## Calculated band gaps for crystals that contain indium

For 8 crystals that contain indium, the band gaps were calculated with PBE, using ABINIT. The results are given in the following table. Before these calculations, the structures were relaxed with PBEsol, which is not the method used here. Unlike the other columns, the mean atomic mass was not calculated but derived from the formula.

| crystal | structure | band gap (eV) | mean atomic mass (u) |
|---|---|---|---|
| Sc2InN3 | P-3m1 | 1.060 | 41.1 |
| ScInO3 | R3c | 2.926 | 41.6 |
| Ga2InB2P5 | I-4m2 | 0.446 | 43.1 |
| InBAsP | P3m1 | 0.000 | 57.9 |
| Al2GaInAs3P | Amm2 | 0.543 | 61.8 |
| In4SbAsP2 | Cm | 0.000 | 89.7 |
| In4Sb2AsP | R3m | 0.000 | 101.1 |
| InBi | zinc blende | 0.000 | 161.9 |

A mean band gap of 0.198 eV is found for the 5 crystals that contain phosphorus, and one of 1.329 eV for the others. In general, the mean atomic mass is lower where the band gap is larger. Compared with Sc2InN3, ScInO3 has a larger band gap, 2.926 eV against 1.060 eV. Its mean atomic mass, however, is higher: 41.6 u against 41.1 u.